### Crystals that contain sulfur: volume per atom, lattice thermal conductivity at 300 K and transverse speed of sound

Values of volume per atom, lattice thermal conductivity at 300 K and transverse speed of sound for 8 crystals that contain sulfur are given below. They were calculated with UPET at the PET-OMAD-S level.

\begin{tabular}{lrrr}
\hline
crystal & volume per atom (Å³) & lattice thermal conductivity at 300 K (W/(m K)) & transverse speed of sound (km/s) \\
\hline
Zn2Cd2TeS3 (P3m1) & 23.91 & 2.68 & 1.91 \\
Cd4Se3S (P-43m) & 27.26 & 7.48 & 1.63 \\
ZnCd3S4 (P-43m) & 23.25 & 11.71 & 2.11 \\
Zn2CdS3 (I-4m2) & 20.93 & 13.99 & 2.45 \\
BPS4 (I-4) & 18.63 & 15.43 & 3.52 \\
ZnBeS2 (P-4m2) & 16.57 & 30.36 & 3.63 \\
Be4Te3S (P-43m) & 19.97 & 37.95 & 2.98 \\
FeS2 (Pnnm) & 13.00 & 64.93 & 4.98 \\
\hline
\end{tabular}

The transverse speed of sound and the volume per atom put the crystals in exactly opposite orders. Of all crystals listed, FeS2 has the highest transverse speed of sound (4.98 km/s) and Cd4Se3S the lowest (1.63 km/s).